We report calculated ionisation energy, electron affinity and minimum direct gap for 14 films that contain scandium. Calculations used LAK in VASP 6.6.1. Geometries were taken from a preceding PBEsol relaxation.

```
crystal              crystal structure                     film  ionisation energy (eV)  electron affinity (eV)  minimum direct gap (eV)
Sc5Al3In2N10(11-20)                  –   8 Å, In at the surface                   3.805                     3.3                      0.7
Sc2GaN3(10-10)                   P-3m1                   10.8 Å                   4.468                     3.1                      1.5
YSc4N5(110)                       I4/m                    5.1 Å                   4.176                     2.5                      1.8
ScN(11-20)                    P6_3/mmc                    5.5 Å                   3.403                     2.2                      1.2
ScInO3(100)                       C2/m                   11.5 Å                   6.444                     3.8                      2.7
ScAlN2(001)                   I4_1/amd                    8.4 Å                   3.986                     2.0                      2.0
ScIn2N3(110)                         –  11 Å, Sc at the surface                   3.717                     2.8                      1.0
ScTlSe2(11-20)                    R-3m                    3.9 Å                   5.821                     3.4                      2.4
Sc2AlN3(001)                      Immm                   18.3 Å                   3.616                     2.5                      1.1
YScIn2N4(010)                        –    9 Å, Y at the surface                   3.592                     1.9                      2.2
ScAlInN3(010)                     Imm2                    8.9 Å                   4.493                     2.4                      2.1
ScInN2(001)                   I4_1/amd                    6.8 Å                   3.928                     3.3                      1.3
Y2ScAlO6(11-20)                  P-6m2                    3.5 Å                   6.213                     2.3                      4.0
ScCuS2(11-20)                     P3m1                    9.3 Å                   5.073                     3.7                      1.5
```

Crystals with a higher ionisation energy tend to have a larger minimum direct gap. Compared with YScIn2N4(010), Sc2GaN3(10-10) has a higher ionisation energy (4.468 eV against 3.592 eV), while its minimum direct gap is smaller (1.5 eV against 2.2 eV). The 10 crystals that contain nitrogen have a mean minimum direct gap of 1.5 eV, against 2.6 eV for the remainder. The minimum direct gap of Y2ScAlO6(11-20), 4.0 eV, is the maximum of the set. The minimum, 0.7 eV, belongs to Sc5Al3In2N10(11-20).